**Volume per atom and elastic constant C44 across crystals of two elements**

The table lists the volume per atom and elastic constant C44 of 10 crystals of two elements, calculated with PET-OMAD-S in UPET 0.3.1.

```json
[
  {"crystal": "LaPt2", "structure": "cubic Laves", "volume per atom (Å³)": 19.598, "C44 (GPa)": 66.52},
  {"crystal": "Y2O3", "structure": "P-3m1", "volume per atom (Å³)": 13.234, "C44 (GPa)": 79.57},
  {"crystal": "Na2Se", "structure": "antifluorite", "volume per atom (Å³)": 26.002, "C44 (GPa)": 13.62},
  {"crystal": "SrMg", "structure": "CsCl type", "volume per atom (Å³)": 35.080, "C44 (GPa)": 19.10},
  {"crystal": "BeO", "structure": "P4_2/mnm", "volume per atom (Å³)": 7.149, "C44 (GPa)": 120.82},
  {"crystal": "Na2O", "structure": "antifluorite", "volume per atom (Å³)": 14.174, "C44 (GPa)": 23.51},
  {"crystal": "RhRe", "structure": "P4/mmm", "volume per atom (Å³)": 13.939, "C44 (GPa)": 213.18},
  {"crystal": "VN", "structure": "NiAs type", "volume per atom (Å³)": 8.399, "C44 (GPa)": 263.58},
  {"crystal": "Si5C", "structure": "P3m1", "volume per atom (Å³)": 16.507, "C44 (GPa)": 52.28},
  {"crystal": "ZnPt", "structure": "P4/mmm", "volume per atom (Å³)": 13.940, "C44 (GPa)": 80.13}
]
```

Among the crystals listed, SrMg has the largest volume per atom (35.080 Å³) and BeO the smallest (7.149 Å³). A higher elastic constant C44 is, for the most part, accompanied by a smaller volume per atom. LaPt2 and Na2O run against this tendency. The elastic constant C44 of LaPt2 is higher (66.52 GPa against 23.51 GPa), yet its volume per atom is larger (19.598 Å³ against 14.174 Å³). A mean volume per atom of 11.519 Å³ is found for the 3 entries that contain oxygen, as against 19.066 Å³ for the others.